Calculated volume per atom and density of crystals of space group P-3m1

VASP calculations with PBE supplied the volume per atom and density of the 9 crystals of space group P-3m1 tabulated below.

```
crystal   volume per atom (Å³)  density (g/cm³)
Pd3PtSe8                 20.88              7.6
KNb2W2                   28.12              7.0
TaSi5B2                  13.50              5.3
Y2CF2                    14.99              5.0
Mg2Zr3                   26.30              4.1
Sr3Br2                   39.06              3.6
Rb2BaS2                  36.63              3.4
Cs2Si3                   35.67              3.3
Al2N3                    13.02              2.4
```

The density gives little guide to the volume per atom here. Dividing the mean atomic mass by the volume per atom gives the density. When the mass is in u and the volume in Å³, the quotient times 1.6605 is the density in g/cm³. With PBE, volumes tend to come out slightly above measured values, and densities slightly below.